We start from a table of 12 crystals that contain yttrium. For each one it gives the formation energy and elastic constant C11, as calculated with MACE-MPA-0+D3(BJ) in MACE 0.3.16.

| crystal | formation energy (eV/atom) | C11 (GPa) |
|---|---|---|
| LiYO2 (I4_1/amd) | −3.12 | 33.1 |
| YSiTe3 (P-31m) | −0.74 | 59.5 |
| YInN2 (P-4m2) | −0.75 | 167.5 |
| LuYAl2O6 (P-3m1) | −3.51 | 246.0 |
| Y2O3 (R-3c) | −3.75 | 246.8 |
| YScAl2O6 (P-3m1) | −3.46 | 264.2 |
| YGaO3 (R32) | −2.80 | 270.2 |
| YScO3 (R32) | −3.72 | 284.0 |
| YAl3O6 (R-3) | −3.33 | 367.5 |
| YSc3GaN5 (R3m) | −1.64 | 374.3 |
| YSc4N5 (R-3m) | −2.04 | 395.8 |
| YScAl2N4 (R-3m) | −1.55 | 413.0 |

If we sort the crystals by formation energy, the elastic constant C11 goes up and down without a clear pattern. If we separate the 7 crystals that contain oxygen from the rest, the mean formation energy is −3.38 eV/atom for the first group and −1.34 eV/atom for the second. Of the crystals in the table, YSiTe3 has the highest formation energy, −0.74 eV/atom, and Y2O3 the lowest, −3.75 eV/atom.

It is worth remembering that calculations like these do not show which of the crystals can be made. Some exist only on paper.